The table below lists 9 films that contain oxygen with their ionisation energy and minimum direct gap. All values were calculated with vdW-DF-C09 in SIESTA 5.4.2. The geometries come from an earlier relaxation with r2SCAN.

| crystal | crystal structure | film | ionisation energy (eV) | minimum direct gap (eV) |
|---|---|---|---|---|
| TaAlO4(110) | I4_1md | 9.2 Å | 7.919 | 2.899 |
| HfSiO4(110) | I4_1/amd | 9.3 Å | 7.841 | 4.435 |
| HfSnO4(010) | Pnc2 | 4.9 Å | 7.619 | 2.247 |
| Li2TaNbO6(11-20) | R-3 | 7.7 Å | 6.814 | 2.724 |
| LiInSi2O6(001) | C2/c | 7.6 Å | 6.020 | 1.411 |
| SrHfO3(100) | Pnma | 8.7 Å | 5.604 | 3.636 |
| MgO(11-20) | wurtzite | 5.0 Å | 5.138 | 2.822 |
| CaLaAlO4(100) | I4mm | 7.4 Å | 4.813 | 3.678 |
| Y2HfO5(001) | Cmcm | 10.8 Å | 4.461 | 3.517 |

In this table there is no clear relation between minimum direct gap and ionisation energy. Among these crystals, HfSiO4(110) has the largest minimum direct gap (4.435 eV) and LiInSi2O6(001) the smallest (1.411 eV).